Results for films that contain oxygen: band gap, ionisation energy and electron affinity

This table covers 8 films that contain oxygen. The band gap, ionisation energy and electron affinity shown for each were computed with PBE+D3(BJ), and the runs were done in Quantum ESPRESSO 7.5. We took the structures as relaxed with PBE and did not relax them again.

```
crystal,crystal structure,film,band gap (eV),ionisation energy (eV),electron affinity (eV)
CsRbO(11-20),–,"8 Å, Rb at the surface",0.4,1.829,1.5
CsKO(11-20),–,"8 Å, K at the surface",0.4,1.872,1.4
Sr2CuO3(010),Immm,8.0 Å,0.6,3.595,3.0
CdO(110),zinc blende,3.6 Å,1.1,5.696,4.6
MgZnO2(11-20),P3m1,8.2 Å,2.1,5.768,3.7
Mg2SO(110),P4/mmm,19.4 Å,3.1,5.554,2.5
SiGeO4(100),P-42_1m,4.4 Å,3.7,7.841,4.1
AlPO4(001),P2_1,9.0 Å,3.7,7.825,4.1
```

On the whole, a larger band gap goes with a higher ionisation energy, but not in every case. Compare Mg2SO(110) and CdO(110). The band gap is larger for Mg2SO(110) (3.1 eV against 1.1 eV), but the ionisation energy of Mg2SO(110) is lower (5.554 eV against 5.696 eV), contrary to the trend.